We ran LDA calculations in FLEUR MaX-R8.1 on 8 crystals that contain hafnium, and what you see in the table are the resulting densities of states near the Fermi level. The structures weren't relaxed again. They had been relaxed with PBE+D3(BJ) before. Keep in mind that the mean atomic mass comes from the formula, not from the calculations.

```
crystal            DOS within 0.2 eV of the Fermi level (states/eV per atom)  mean atomic mass (u)
HfTeSe (P-3m1)                                                         0.233                128.35
HfTe2 (CdI2 type)                                                      0.309                144.56
ZrHfTiTe6 (R3)                                                         0.407                120.35
HfSbCl (P3m1)                                                          0.550                111.90
HfVSe4 (P-3m1)                                                         0.431                 90.89
HfTaTe4 (P2/m)                                                         0.502                144.97
Hf2TeSeS2 (P3m1)                                                       0.198                104.61
HfTa2SeS5 (P3m1)                                                       0.438                 86.63
```

So here the density of states near the Fermi level doesn't follow the mean atomic mass in any obvious way.